**Point defects in crystals that contain oxygen: change in volume per atom, gap between filled and empty levels and distance to the site's neighbours**

Below are the change in volume per atom, gap between filled and empty levels and distance to the site's neighbours of 11 point defects in crystals that contain oxygen, each obtained from an r2SCAN calculation in the unnamed code.

```
crystal,crystal structure,defect,change in volume (%),gap between filled and empty levels (eV),mean distance to neighbours (Å)
AgSbO3,Fd-3m,"P-doped, cell of 40 atoms",-4.18,0.693,1.7313
VAg3O4,C2/c,"N-doped, cell of 32 atoms",-0.80,0.000,1.7631
LuVO4,I4_1/a,"Ta-doped, cell of 24 atoms",1.66,3.024,1.8642
CaSnO3,R-3,"Ga-doped, cell of 40 atoms",-1.05,0.000,2.0285
SrZrTeO6,P312,"Hf-doped, cell of 54 atoms",-0.12,3.434,2.0890
ScAlO3,R3c,25% Pb,11.62,0.357,2.3246
Al2Ga2SnO8,C2/m,4.17% Cl,4.80,0.000,2.4241
BiSeO,I4/mmm,"F-doped, cell of 30 atoms",0.60,0.000,2.5234
SrHfO3,I4/mcm,"Pb-doped, cell of 40 atoms",0.20,4.603,2.7864
BaTe2O6,Cmcm,"K-doped, cell of 36 atoms",0.96,0.575,3.0556
Ca3SiO,Imma,"P-doped, cell of 40 atoms",-0.63,0.000,3.3414
```

The gap between filled and empty levels and the distance to the site's neighbours show no consistent connection here.